A table of computed effective electron mass and minimum direct gap for crystals that contain chlorine

This table gives computed effective electron mass and minimum direct gap for 11 crystals that contain chlorine. The calculations used LDA as implemented in VASP. We used structures relaxed previously with PBE+D3(BJ). The mean atomic mass follows from the composition. It is not an output of the calculations.

```
crystal            mean atomic mass (u)  electron mass (mₑ)  minimum direct gap (eV)
Ga4N3Cl3 (Cm)                      42.7                0.28                      2.0
MgCdCl4 (P2/c)                     46.4                0.42                      3.7
CaCdCl4 (C2/m)                     49.0                0.44                      3.5
Ca2CdSnCl8 (P4mm)                  49.6                0.43                      2.2
GaAgCl4 (C2/m)                     53.2                0.43                      1.8
GaAuCl4 (C2/m)                     68.1                0.39                      1.1
In2NCl (Pmn2_1)                    69.8                0.33                      1.1
CuTe2Cl (P2_1/c)                   88.5                0.59                      0.7
Ir2Br3Cl3 (Pm)                     91.3                1.25                      1.1
Bi2PICl2 (Pmn2_1)                 107.8                0.50                      1.0
LuTlAsCl (R3m)                    122.4                0.71                      2.1
```

- At 1.25 mₑ, Ir2Br3Cl3 shows the largest effective electron mass of the set. Ga4N3Cl3 shows the smallest, with 0.28 mₑ.
- Crystals with a larger effective electron mass tend to have a higher mean atomic mass. The trend is not strict.
- CaCdCl4 and In2NCl run against this trend. CaCdCl4 has the larger effective electron mass (0.44 mₑ against 0.33 mₑ). Yet its mean atomic mass is lower (49.0 u against 69.8 u).
- The trend likewise fails for Ca2CdSnCl8 and GaAuCl4. With 0.43 mₑ against 0.39 mₑ, Ca2CdSnCl8 has the larger effective electron mass. The mean atomic mass of Ca2CdSnCl8 (49.6 u) is still lower than that of GaAuCl4 (68.1 u).